### Computed minimum direct gap and effective hole mass for crystals of two elements

The table below collects the minimum direct gap and effective hole mass for 15 crystals of two elements, computed with GLLB-SC in GPAW 26.7.0. Just so it's clear where the structures come from, they had been relaxed with PBEsol beforehand, not with the method used for these values.

| crystal | minimum direct gap (eV) | hole mass (mₑ) |
|---|---|---|
| InI (Cmcm) | 1.682 | 0.21 |
| K3Bi (Fm-3m) | 1.941 | 0.59 |
| ZnSe (P6_3mc) | 2.391 | 0.30 |
| Li3As (P6/mmm) | 2.489 | 0.66 |
| Ba2S3 (I4_1md) | 3.124 | 1.32 |
| SrTe (rock salt) | 4.047 | 0.41 |
| CsO (Immm) | 4.785 | 1.66 |
| Ta2O5 (Pmmn) | 4.973 | 2.57 |
| Rb2Se (antifluorite) | 5.370 | 3.17 |
| HfO2 (P4_2/mnm) | 7.007 | 2.37 |
| Si3N4 (P31c) | 7.423 | 1.49 |
| CdF2 (P6_222) | 7.629 | 1.86 |
| BaCl2 (fluorite) | 9.706 | 1.33 |
| CsF (rock salt) | 10.616 | 2.65 |
| CaF2 (fluorite) | 13.290 | 2.50 |

If we look down the minimum direct gap column, CaF2 has the largest minimum direct gap, 13.290 eV, while InI has the smallest minimum direct gap, 1.682 eV. On the whole, minimum direct gap and effective hole mass go up together, in the sense that crystals whose minimum direct gap is larger mostly have a larger effective hole mass. Take BaCl2 and Ta2O5, though. The minimum direct gap of BaCl2 is larger, 9.706 eV to 4.973 eV, but its effective hole mass, at 1.33 mₑ, is smaller than the 2.57 mₑ of Ta2O5. A further pair goes against the trend. Comparing CdF2 with Rb2Se, the minimum direct gap is 7.629 eV against 5.370 eV, so CdF2 has the larger minimum direct gap, while its effective hole mass comes out smaller: 1.86 mₑ against 3.17 mₑ. Averaging the minimum direct gap over the 3 crystals that contain fluorine gives 10.512 eV. Over the others it gives 4.578 eV.